Calculated band gap and density of crystals that contain tellurium

The table below lists the band gap and density of 6 crystals that contain tellurium. All values were calculated with HSE12 in VASP 6.6.1.

\begin{tabular}{lrrr}
\hline
crystal & structure & band gap (eV) & density (g/cm³) \\
\hline
CdTe & wurtzite & 1.85 & 5.67 \\
CdAg2SiTe4 & I-42m & 1.40 & 5.70 \\
CdAg2SnTe4 & I-42m & 0.90 & 5.86 \\
CdAg2GeTe4 & I-42m & 0.86 & 5.87 \\
HgCdTe2 & P3m1 & 0.85 & 6.72 \\
HgTe & wurtzite & 0.26 & 7.79 \\
\hline
\end{tabular}

Without exception, the crystal in first place by density is in last place by band gap, and so on down the list.